### Volume per atom and density calculated for crystals of space group P3m1

Calculated values of the volume per atom and density for 11 crystals of space group P3m1 are summarized below. The calculations used PBE as implemented in VASP. The mean atomic mass needs no calculation, since it follows from the chemical formula alone.

```
crystal,volume per atom (Å³),mean atomic mass (u),density (g/cm³)
Al7BN8,10.0,19,3.2
ZnBe2Te3,24.9,78,5.2
Zn3O,14.4,53,6.1
CrAl2N3,10.7,25,3.8
ZnBeSe,17.5,51,4.9
Ga3As2P,22.8,65,4.7
MgO,12.2,20,2.8
Al3InN4,11.9,31,4.4
AlGa5As6,23.7,69,4.8
Ga2SnSe,28.8,84,4.9
AlB2As3,16.9,46,4.5
```

In general, the mean atomic mass is higher where the volume per atom is larger, with some exceptions. Compared with Zn3O, ZnBeSe has a larger volume per atom (17.5 Å³ versus 14.4 Å³) but a mean atomic mass that is lower (51 u versus 53 u), contrary to the general tendency.

Volumes obtained with PBE are usually slightly larger than measured, which makes the densities slightly too low.